Results for crystals of space group Cm, maximum zone-centre phonon frequency without LO shift, longitudinal speed of sound, Poisson's ratio and Debye temperature

Here are calculated values for 11 crystals of space group Cm, covering maximum zone-centre phonon frequency without LO shift, longitudinal speed of sound, Poisson's ratio and Debye temperature, obtained with MACE-MPA-0 using MACE.

| crystal | max. phonon at Γ, no LO shift (cm⁻¹) | longitudinal speed of sound (km/s) | Poisson's ratio | elastic Debye temperature (K) |
|---|---|---|---|---|
| Sc4HfSi2GeO14 | 994.9 | 6.71 | 0.334 | 477.85 |
| TaSi3Ge2C2 | 694.9 | 5.19 | 0.318 | 368.60 |
| ScInN2 | 547.0 | 6.96 | 0.246 | 578.49 |
| ZrNb2WN4 | 508.6 | 6.85 | 0.322 | 523.95 |
| Al3AsP2 | 419.3 | 7.07 | 0.311 | 442.41 |
| Al5As4P | 393.3 | 6.33 | 0.315 | 386.43 |
| Al5NiCu4 | 378.5 | 6.23 | 0.267 | 485.23 |
| CoNi2PdSi8 | 341.7 | 6.49 | 0.386 | 390.50 |
| Fe2Ni2Pt | 231.4 | 4.96 | 0.338 | 352.96 |
| GaIn5SbAs5 | 217.4 | 3.87 | 0.308 | 218.77 |
| NiPd2Sn4 | 191.0 | 3.89 | 0.339 | 235.06 |

Crystals with a higher longitudinal speed of sound tend to have a higher Debye temperature as well, though the trend is not strict. The trend breaks for Al3AsP2 relative to ZrNb2WN4, where a higher longitudinal speed of sound (7.07 km/s rather than 6.85 km/s) comes with a Debye temperature that is lower, namely 442.41 K rather than 523.95 K. Of all the entries, ScInN2 shows the highest Debye temperature (578.49 K) and GaIn5SbAs5 the lowest (218.77 K).